The volume per atom and density given here for 11 crystals of space group C2/m are calculated values (PET-OMat-S, UPET 0.3.1). Unlike the other columns, the mean atomic mass was derived from the formula.

| crystal | volume per atom (Å³) | density (g/cm³) | mean atomic mass (u) |
|---|---|---|---|
| CrCoB8 | 7.42 | 4.4 | 19.7 |
| InCo2CuO4 | 11.02 | 6.8 | 45.0 |
| Y2Sc3N5 | 12.85 | 4.9 | 38.3 |
| Al2Ni | 13.45 | 4.6 | 37.6 |
| CoPtSi4 | 14.46 | 7.0 | 61.1 |
| NbW7 | 16.39 | 17.5 | 172.5 |
| TaNb2W3 | 17.13 | 14.8 | 153.0 |
| Si4Sn | 22.99 | 3.3 | 46.2 |
| VCr2Te4 | 24.41 | 6.5 | 95.0 |
| SiGeSn | 26.24 | 4.6 | 73.1 |
| Rb4PdPtC4 | 27.24 | 4.2 | 69.1 |

The largest volume per atom in the table is found for Rb4PdPtC4, with 27.24 Å³. The smallest volume per atom is that of CrCoB8, with 7.42 Å³. A higher mean atomic mass is mostly accompanied by a larger volume per atom in this table. An exception is NbW7: its mean atomic mass is higher than that of Rb4PdPtC4 (172.5 u against 69.1 u), yet its volume per atom is smaller (16.39 Å³ against 27.24 Å³). The mean volume per atom is 10.97 Å³ over the 3 entries that contain cobalt and 20.09 Å³ over all other entries.